## Calculated mean nearest-neighbour distance and formation energy of crystals of space group Pnma

Here we look at 10 crystals of space group Pnma. Their mean nearest-neighbour distance and formation energy, given in the table, come from calculations with PET-OMat-S carried out in UPET 0.3.1.

```
crystal  mean nearest-neighbour distance (Å)  formation energy (eV/atom)
HfIn                                   2.873                      0.0130
SnS                                    2.651                     -0.4573
Fe2P                                   2.204                     -0.4993
Ca2Pb                                  3.252                     -0.5561
Ca2Ge                                  3.050                     -0.6139
Ca2Sn                                  3.219                     -0.6542
ThPd                                   3.007                     -0.7631
ThP2                                   2.742                     -1.1128
Ca3AsN                                 2.540                     -1.1154
BaZrS3                                 2.681                     -1.8311
```

The formation energy ranges from -1.8311 eV/atom for BaZrS3 up to 0.0130 eV/atom for HfIn. The mean nearest-neighbour distance does not follow the formation energy in any obvious way here. The series Ca2Ge -0.6139 eV/atom, Ca2Sn -0.6542 eV/atom, Ca2Pb -0.5561 eV/atom replaces a single element by the next one down its group, yet the formation energy rises at some steps and falls at others.